Consider the following 8 crystals of space group R3 that contain oxygen. Their band gap and volume per atom were calculated using Quantum ESPRESSO at the PBEsol level, and the results are given in the table. Unlike the other columns, the mean atomic mass needs no calculation beyond the formula itself.

<table>
<tr><th>crystal</th><th>band gap (eV)</th><th>mean atomic mass (u)</th><th>volume per atom (Å³)</th></tr>
<tr><td>NaLiTiMoO6</td><td>2.4</td><td>27.0</td><td>10.8</td></tr>
<tr><td>NaLiHfMoO6</td><td>2.3</td><td>40.0</td><td>11.5</td></tr>
<tr><td>KNaNb2O6</td><td>2.2</td><td>34.4</td><td>12.6</td></tr>
<tr><td>Li2NbAsO6</td><td>3.0</td><td>27.8</td><td>10.3</td></tr>
<tr><td>Zn2HgO3</td><td>0.0</td><td>63.2</td><td>13.4</td></tr>
<tr><td>Li2ZrTeO6</td><td>2.8</td><td>32.9</td><td>10.8</td></tr>
<tr><td>NaLiZrMoO6</td><td>2.4</td><td>31.3</td><td>11.7</td></tr>
<tr><td>MnAl3O6</td><td>0.0</td><td>23.2</td><td>8.9</td></tr>
</table>

As a general tendency, where the volume per atom is larger, the mean atomic mass is higher too. Compare NaLiTiMoO6 with Li2NbAsO6: NaLiTiMoO6 has the larger volume per atom, 10.8 Å³ as against 10.3 Å³, and yet its mean atomic mass (27.0 u) is lower than that of Li2NbAsO6 (27.8 u). The largest volume per atom in the table belongs to Zn2HgO3, at 13.4 Å³, and the smallest to MnAl3O6, at 8.9 Å³.